For 10 phosphorus-doped crystals that contain tellurium, I ran r2SCAN calculations in VASP and collected the gap between filled and empty levels and maximum atomic spin moment in the table below.

| crystal | crystal structure | defect | gap between filled and empty levels (eV) | max. spin moment of an atom (μB) |
|---|---|---|---|---|
| Na2Cu2TeO6 | C2/m | P-doped, cell of 44 atoms | 0.57 | 0.63 |
| Ga2Ag2Te3S | C2 | P-doped, cell of 32 atoms | 0.08 | 0.21 |
| Mg4Te3Se | P-4m2 | P-doped, cell of 32 atoms | 0.64 | 0.31 |
| Li3SbTe4 | P-43m | P-doped, cell of 32 atoms | 0.00 | 0.29 |
| Sc2BiSbTe6 | – | P-doped, sheet, cell of 20 atoms | 0.23 | 0.30 |
| CuPb2TeO6 | I4/m | P-doped, cell of 50 atoms | 0.03 | 0.62 |
| ZnTe | wurtzite | P-doped, cell of 36 atoms | 0.75 | 0.29 |
| Rb2Te | antifluorite | P-doped, cell of 24 atoms | 0.00 | 0.35 |
| WTeSe | – | P-doped, sheet, cell of 36 atoms | 0.40 | 0.18 |
| CaTe2 | Pa-3 | P-doped, cell of 24 atoms | 0.00 | 0.26 |

The extremes of the maximum atomic spin moment are P-doped Na2Cu2TeO6 at 0.63 μB and P-doped WTeSe at 0.18 μB. The maximum atomic spin moment does not follow the gap between filled and empty levels in any clear way across these crystals.